## Crystals with the Heusler structure that contain tin: elastic constant C44, shear modulus, lattice parameter a and elastic constant C11

Listed below are the elastic constant C44, shear modulus, lattice parameter a and elastic constant C11 of 13 crystals with the Heusler structure that contain tin. All values were calculated with MACE-MPA-0 using MACE.

```
crystal,C44 (GPa),shear modulus (GPa),a (Å),C11 (GPa)
TiRu2Sn,126,118.9,6.25,380.18
HfRu2Sn,122,107.0,6.41,338.65
MnRu2Sn,113,95.7,6.25,304.74
FeRu2Sn,98,79.8,6.24,273.54
CoRu2Sn,114,74.4,6.16,251.89
MnRh2Sn,94,40.5,6.30,196.93
Li2LaSn,33,36.6,7.00,109.25
LiNi2Sn,77,35.7,5.99,125.59
Ni2AgSn,70,31.3,6.18,142.19
Ni2AuSn,64,28.8,6.18,167.32
LiPd2Sn,59,28.6,6.35,105.59
Ni2CuSn,91,28.0,5.97,153.31
LiAg2Sn,38,14.5,6.65,61.46
```

The shear modulus ranges from 14.5 GPa for LiAg2Sn to 118.9 GPa for TiRu2Sn. The elastic constant C11 mostly increases along with the shear modulus. An exception is Li2LaSn: its shear modulus is higher than that of Ni2AuSn (36.6 GPa against 28.8 GPa), yet its elastic constant C11 is lower (109.25 GPa against 167.32 GPa). For Ni2CuSn 28.0 GPa, Ni2AgSn 31.3 GPa, Ni2AuSn 28.8 GPa, differing only in one element taken down a group, no consistent direction of the shear modulus is found.